# Table of minimum direct gap, volume per atom and formation energy for crystals that contain zinc

Using VASP and PBEsol, we obtained the minimum direct gap, volume per atom and formation energy of 9 crystals that contain zinc, listed in the table that follows. The mean atomic mass in the table is not a calculated quantity. It follows directly from the chemical formula.

```
crystal      structure  minimum direct gap (eV)  volume per atom (Å³)  formation energy (eV/atom)  mean atomic mass (u)
Zn3SeS2             Cm                     1.66                20.271                      -0.757                    57
Mg3Zn2S5          C2/m                     1.31                16.763                      -1.100                    36
CdZnS2              Pm                     1.27                21.916                      -0.689                    60
Mg5Zn2S7          Immm                     1.24                16.929                      -1.212                    34
Zn3Te2Se          Imm2                     1.03                26.000                      -0.477                    88
MgZn4O5          I-4m2                     0.99                11.845                      -1.725                    37
Mg2Zn4Te3S3       P3m1                     0.63                24.763                      -0.747                    66
Zn2SnO3             C2                     0.62                13.798                      -1.271                    50
Zn3HgSe4            Cm                     0.45                23.948                      -0.526                    89
```

Looking at the volume per atom, the largest value belongs to Zn3Te2Se (26.000 Å³) and the smallest to MgZn4O5 (11.845 Å³). Crystals with a larger volume per atom mostly show a higher formation energy too, although not every pair need follow this. Mg5Zn2S7 and Mg3Zn2S5 run against this pattern. Mg5Zn2S7 has the larger volume per atom (16.929 Å³ vs. 16.763 Å³), and still its formation energy, -1.212 eV/atom, is lower than the -1.100 eV/atom found for Mg3Zn2S5. Of the crystals listed, 3 contain selenium. Their volume per atom averages 23.406 Å³, against 17.669 Å³ for the remaining ones.